Elastic constant C12 and longitudinal speed of sound of crystals that contain potassium

This table covers 8 crystals that contain potassium. It shows the elastic constant C12 and longitudinal speed of sound of each. The values were computed with PBE, using SIESTA 5.4.2.

| crystal | C12 (GPa) | longitudinal speed of sound (km/s) |
|---|---|---|
| KCoF3 (cubic perovskite) | 56.7 | 5.7 |
| KNbSO2 (P4mm) | 74.5 | 5.4 |
| K2LiAlF6 (Fm-3m) | 38.1 | 5.4 |
| KPdF3 (cubic perovskite) | 48.0 | 4.9 |
| K2O (antifluorite) | 14.0 | 4.8 |
| RbKH2 (R-3m) | 6.9 | 3.5 |
| KTlBr2 (P-3m1) | 16.5 | 2.5 |
| K4SnTe4 (P-43m) | 7.2 | 2.5 |

The elastic constant C12 ranges from 6.9 GPa to 74.5 GPa. The low end is RbKH2. The high end is KNbSO2. The elastic constant C12 mostly grows with the longitudinal speed of sound. A few crystals may break this pattern. An exception: RbKH2 has a longitudinal speed of sound of 3.5 km/s, above the 2.5 km/s of KTlBr2. Its elastic constant C12, 6.9 GPa, is lower than the 16.5 GPa of KTlBr2. 3 crystals contain fluorine. Their mean elastic constant C12 is 47.6 GPa. The mean for the others is 23.8 GPa.